In a series of SIESTA 5.4.2 calculations with PBE+D3(BJ), the band gaps were determined for 8 crystals that contain cadmium, and the table summarizes the outcome. Before these calculations, the crystal structures had been relaxed with PBEsol. No calculation was needed for the mean atomic mass, which is obtained directly from the chemical formula. The band gaps obtained here with PBE+D3(BJ) are likely smaller than measured ones, as is usual for this method.

```
crystal       structure  mean atomic mass (u)  band gap (eV)
ZnCdHg4Se6           Cm                   121          0.000
ZnGa4CdO8         F-43m                    42          2.100
Cd2SeS            P-4m2                    84          0.982
Cd4Se3S           P-43m                    90          0.867
CdSe        zinc blende                    96          0.754
In2CdO4          spinel                    58          1.076
CdS         zinc blende                    72          1.334
CdSe           wurtzite                    96          0.852
```

Within the table, ZnGa4CdO8 has the largest band gap, at 2.100 eV, while ZnCdHg4Se6 has the smallest, at 0.000 eV. A general tendency emerges from the data, in that a lower mean atomic mass is usually found in crystals with a larger band gap. Not all crystals follow the trend, as CdS and In2CdO4 show. The band gap is larger for CdS (1.334 eV versus 1.076 eV), but the mean atomic mass of CdS, 72 u, is higher than that of In2CdO4, 58 u.